Table of mean nearest-neighbour distance and formation energy for crystals of space group P4mm

The table lists mean nearest-neighbour distance and formation energy for 15 crystals of space group P4mm. All values were calculated with r2SCAN+rVV10 in VASP.

```
crystal     mean nearest-neighbour distance (Å)  formation energy (eV/atom)
CrReO6                                   1.7380                      −1.567
ScFeO3                                   1.9291                      −2.528
Ba2TiPbO6                                2.1443                      −2.770
CdSnTe2                                  2.9351                      −0.067
V2TeI2O                                  2.5275                      −1.037
MgSn5S6                                  2.6451                      −0.565
GeSnCl2O2                                2.3834                      −1.123
CuSnO2                                   2.0036                      −0.967
ZnCd2Sn3O6                               2.1635                      −1.155
MgCdPb2O4                                2.1777                      −1.534
Ba2ZrTiO6                                2.1431                      −3.627
ZnCdGeO3                                 2.0922                      −0.986
MgTiO3                                   1.8797                      −3.045
In2BiSb                                  3.0206                      −0.027
GaInO2                                   2.0218                      −1.224
```

The mean nearest-neighbour distance of In2BiSb is 3.0206 Å, the largest here. The mean nearest-neighbour distance of CrReO6 is 1.7380 Å, the smallest here. The formation energy follows the mean nearest-neighbour distance in most cases. A larger mean nearest-neighbour distance tends to mean a higher formation energy. MgCdPb2O4 goes against this: its mean nearest-neighbour distance is larger than that of CuSnO2 (2.1777 Å against 2.0036 Å), yet its formation energy is lower (−1.534 eV/atom against −0.967 eV/atom).